Computed maximum atomic spin moment and density of states near the Fermi level for a set of films with (010) faces

This section reports the maximum atomic spin moment and density of states near the Fermi level of 11 films with (010) faces. The values were calculated with SIESTA, using LDA. Prior to these calculations, the structures had been relaxed using PBEsol.

```json
[
  {"crystal": "CrMo(010)", "crystal structure": "Cmmm", "film": "6.4 Å", "max. spin moment of an atom (μB)": 0.604, "DOS within 0.2 eV of the Fermi level (states/eV per atom)": 1.192},
  {"crystal": "NbMn(010)", "crystal structure": "Cmmm", "film": "13.4 Å", "max. spin moment of an atom (μB)": 1.277, "DOS within 0.2 eV of the Fermi level (states/eV per atom)": 1.175},
  {"crystal": "FeCo(010)", "crystal structure": "Cmme", "film": "4.0 Å", "max. spin moment of an atom (μB)": 2.675, "DOS within 0.2 eV of the Fermi level (states/eV per atom)": 1.110},
  {"crystal": "TiTaAl3Co(010)", "crystal structure": "Amm2", "film": "5.6 Å", "max. spin moment of an atom (μB)": 0.002, "DOS within 0.2 eV of the Fermi level (states/eV per atom)": 1.003},
  {"crystal": "FeNiB(010)", "crystal structure": "Ima2", "film": "5.0 Å", "max. spin moment of an atom (μB)": 2.722, "DOS within 0.2 eV of the Fermi level (states/eV per atom)": 0.978},
  {"crystal": "NbMnP(010)", "crystal structure": "Pnma", "film": "3.6 Å", "max. spin moment of an atom (μB)": 1.294, "DOS within 0.2 eV of the Fermi level (states/eV per atom)": 0.976},
  {"crystal": "MnCoSi(010)", "crystal structure": "Pnma", "film": "7.2 Å", "max. spin moment of an atom (μB)": 3.390, "DOS within 0.2 eV of the Fermi level (states/eV per atom)": 0.768},
  {"crystal": "CrSb2(010)", "crystal structure": "Pnnm", "film": "10.1 Å", "max. spin moment of an atom (μB)": 3.365, "DOS within 0.2 eV of the Fermi level (states/eV per atom)": 0.733},
  {"crystal": "RbCuBr3(010)", "crystal structure": "Pbcn", "film": "18.3 Å", "max. spin moment of an atom (μB)": 0.001, "DOS within 0.2 eV of the Fermi level (states/eV per atom)": 0.718},
  {"crystal": "Co3PdPt2O6(010)", "crystal structure": "C2/m", "film": "8.4 Å", "max. spin moment of an atom (μB)": 1.448, "DOS within 0.2 eV of the Fermi level (states/eV per atom)": 0.621},
  {"crystal": "Zr2VN3(010)", "crystal structure": "Immm", "film": "6.7 Å", "max. spin moment of an atom (μB)": 0.004, "DOS within 0.2 eV of the Fermi level (states/eV per atom)": 0.484}
]
```

The lowest density of states near the Fermi level was calculated for Zr2VN3(010), 0.484 states/eV per atom, whereas CrMo(010) reaches the highest density of states near the Fermi level in the set, 1.192 states/eV per atom. Within this set, the density of states near the Fermi level cannot be inferred from the maximum atomic spin moment in any clear way.